For 10 films with (111) faces, the net spin moment per atom and density of states near the Fermi level shown below come from calculations with revPBE, run in SIESTA. These values rest on structures that had already been relaxed with a different method, PBEsol.

\begin{tabular}{lrrrr}
\hline
crystal & crystal structure & film & net moment per atom (μB) & DOS within 0.2 eV of the Fermi level (states/eV per atom) \\
\hline
K2MoCl6(111) & Fm-3m & 22.5 Å & 0.2 & 0.60 \\
VNi2Si3(111) & – & 12 Å, V at the surface & 0.2 & 0.58 \\
FePd3(111) & Cu3Au type & 8.8 Å & 1.1 & 0.77 \\
Fe2Ni3Pt3(111) & – & 8 Å, Pt at the surface & 1.1 & 0.72 \\
Fe2Ni3Pd3(111) & – & 8 Å, Pd at the surface & 1.1 & 0.72 \\
Fe9Pt5Ru6(111) & – & 11 Å, Ru at the surface & 1.2 & 1.32 \\
Co(111) & fcc & 12.0 Å & 1.7 & 0.90 \\
Fe3Ni(111) & Cu3Au type & 6.1 Å & 2.2 & 1.07 \\
Fe3Pt(111) & – & 11 Å, Fe at the surface & 2.2 & 1.14 \\
Mn6Fe9Pt5(111) & – & 11 Å, Mn at the surface & 2.4 & 1.08 \\
\hline
\end{tabular}

As a rule, density of states near the Fermi level and net spin moment per atom rise together in this table. Fe9Pt5Ru6(111) and Fe3Ni(111) go against this tendency. Fe9Pt5Ru6(111) has the higher density of states near the Fermi level (1.32 states/eV per atom against 1.07 states/eV per atom), yet its net spin moment per atom is smaller than that of Fe3Ni(111): 1.2 μB compared with 2.2 μB. On average, the net spin moment per atom comes to 1.6 μB for the 7 crystals that contain iron, and to 0.7 μB for the rest.